Below are the density of states near the Fermi level, work function and mean nearest-neighbour distance of 8 films with (010) faces. They come from PBE+D3(BJ) calculations in CP2K.

| crystal | crystal structure | film | DOS within 0.2 eV of the Fermi level (states/eV per atom) | work function (eV) | mean nearest-neighbour distance (Å) |
|---|---|---|---|---|---|
| Te(010) | Pm-3m | 13.7 Å | 0.7 | 3.752 | 3.1023 |
| Ba6SiGe3Pb2(010) | – | 8 Å, Pb at the surface | 0.9 | 3.030 | 3.0356 |
| Ba6SiGe3Sb2(010) | – | 8 Å, Sb at the surface | 0.8 | 3.153 | 3.0284 |
| Ba6SiGe3As2(010) | – | 8 Å, As at the surface | 0.8 | 3.127 | 2.9880 |
| Ba2SiGe(010) | – | 8 Å, Si at the surface | 0.9 | 3.050 | 2.9587 |
| CuSn4(010) | Ccce | 12.1 Å | 0.4 | 4.013 | 2.7564 |
| Al3Ag(010) | C2/m | 7.4 Å | 0.4 | 4.220 | 2.7485 |
| SiGeC(010) | Imm2 | 5.1 Å | 0.5 | 5.073 | 2.0190 |

- Work function and mean nearest-neighbour distance mostly run in opposite directions. A larger work function usually comes with a smaller mean nearest-neighbour distance.
- Te(010) and Ba2SiGe(010) go against this trend. The work function of Te(010) is larger (3.752 eV against 3.050 eV). Yet its mean nearest-neighbour distance is larger: 3.1023 Å against 2.9587 Å.
- The mean nearest-neighbour distance is largest for Te(010), at 3.1023 Å, and smallest for SiGeC(010), at 2.0190 Å.